Point defects in crystals that contain chlorine and their calculated maximum atomic spin moment and gap between filled and empty levels

For 8 point defects in crystals that contain chlorine, we calculated the maximum atomic spin moment and gap between filled and empty levels with HSE06@PBE, using GPAW. The results are collected in the table below. Prior to these calculations, the structures were relaxed with r2SCAN.

| crystal | crystal structure | defect | max. spin moment of an atom (μB) | gap between filled and empty levels (eV) |
|---|---|---|---|---|
| CsCl | rock salt | Cl vacancy, cell of 31 atoms | 0.007 | 0.48 |
| NaCl | rock salt | Cl vacancy, cell of 31 atoms | 0.015 | 0.86 |
| CdCl2 | – | 25% Sb, sheet | 0.347 | 1.59 |
| CaCl2 | Pnnm | 25% Sb | 0.348 | 1.44 |
| GaTeCl | – | Si-doped, sheet, cell of 36 atoms | 0.155 | 0.94 |
| Ca2Br3Cl | Pm | Bi-doped, cell of 24 atoms | 0.315 | 1.68 |
| AlCl3 | – | Cl vacancy, sheet, cell of 31 atoms | 0.094 | 2.08 |
| CsSrCl3 | Cmcm | Cl vacancy (5-fold site), cell of 29 atoms | 0.030 | 0.89 |

In general, the maximum atomic spin moment is larger where the gap between filled and empty levels is larger, with some exceptions. An example that departs from the trend is the Cl vacancy in AlCl3. Its gap between filled and empty levels of 2.08 eV lies above the 1.44 eV of CaCl2 with 25% Sb, yet its maximum atomic spin moment is smaller: 0.094 μB against 0.348 μB. The maximum atomic spin moment ranges from 0.007 μB for the Cl vacancy in CsCl to 0.348 μB for CaCl2 with 25% Sb.